Calculated values of band gaps for crystals that contain tungsten

Calculations with HSE06@PBE, carried out in GPAW, gave the band gaps of 15 crystals that contain tungsten shown in the table. Prior to these calculations, the structures were relaxed with r2SCAN+D3(BJ). The mean atomic mass column was determined from the composition alone and did not depend on the calculations.

| crystal | structure | mean atomic mass (u) | band gap (eV) |
|---|---|---|---|
| W4Se5S3 | P3m1 | 102.20 | 1.165 |
| WTeS | P6_3mc | 114.50 | 1.000 |
| WMoSe3S | P2_1/m | 91.46 | 1.325 |
| W2TeSe2S | P3m1 | 114.21 | 1.111 |
| W2SeS3 | Pmm2 | 90.47 | 1.385 |
| WMoSeS3 | P3m1 | 75.82 | 1.343 |
| W2SeS3 | P2_1/m | 90.47 | 1.414 |
| WMo3S8 | Cm | 60.68 | 1.405 |
| W2SeS3 | Pmn2_1 | 90.47 | 1.428 |
| W3MoTe3SeS4 | Pm | 103.12 | 1.058 |
| WMoTeS3 | Cm | 83.93 | 1.130 |
| WSe3 | P4/mbm | 105.19 | 1.111 |
| WMo3Se7S | Cm | 88.05 | 1.356 |
| W2TeSe2S | Cm | 114.21 | 1.250 |
| WMoSe2S2 | Cm | 83.64 | 1.333 |

Crystals with a higher mean atomic mass generally had a smaller band gap, although the trend was not strict. For W2SeS3 (Pmn2_1) and WMoSeS3, the relation was reversed: W2SeS3 (Pmn2_1) had the higher mean atomic mass (90.47 u, compared with 75.82 u), yet its band gap (1.428 eV) was larger than that of WMoSeS3 (1.343 eV). Of the crystals in the table, W2SeS3 (Pmn2_1) had the largest band gap (1.428 eV) and WTeS the smallest band gap (1.000 eV). Grouping the crystals showed that the 5 that contain tellurium had an average band gap of 1.110 eV, while the remaining ones had an average of 1.327 eV.